### Films with (110) faces that contain selenium: electron affinity and minimum direct gap

For 13 films with (110) faces that contain selenium, the table gives electron affinity and minimum direct gap. Everything in it was computed with r2SCAN in VASP 6.6.1. For the geometries, I used structures that had already been relaxed with PBE, a different method.

| crystal | crystal structure | film | electron affinity (eV) | minimum direct gap (eV) |
|---|---|---|---|---|
| HgSe(110) | zinc blende | 19.9 Å | 5.352 | 0.156 |
| PbSe(110) | rock salt | 11.0 Å | 4.265 | 0.416 |
| HfPtSe2S2(110) | Imm2 | 15.8 Å | 5.435 | 0.506 |
| PtSnSe4(110) | Imma | 10.9 Å | 5.256 | 0.550 |
| Hg3TeSe2(110) | – | 7 Å, Se at the surface | 4.924 | 0.660 |
| NaAgSe(110) | – | 10 Å, Ag at the surface | 4.832 | 0.880 |
| Cd5Te3Se2(110) | – | 12 Å, Se at the surface | 4.308 | 1.369 |
| Pb2SeS(110) | P4/mmm | 12.2 Å | 3.196 | 1.466 |
| CdSe(110) | zinc blende | 13.1 Å | 4.480 | 1.517 |
| ZnSe(110) | zinc blende | 16.2 Å | 3.952 | 2.046 |
| BaSe(110) | rock salt | 14.1 Å | 1.979 | 2.197 |
| NaLiSe(110) | – | 10 Å, Li at the surface | 2.712 | 2.897 |
| Si4SeO7(110) | – | 12 Å, Se at the surface | 3.747 | 3.169 |

Si4SeO7(110) has the largest minimum direct gap in the table (3.169 eV), and HgSe(110) has the smallest minimum direct gap (0.156 eV). As a rule, a larger electron affinity goes along with a smaller minimum direct gap in this table, though it doesn't hold for every pair. A case that breaks the pattern is Hg3TeSe2(110). Its electron affinity is larger than that of PbSe(110) (4.924 eV vs. 4.265 eV), and still its minimum direct gap is larger, 0.660 eV against 0.416 eV for PbSe(110).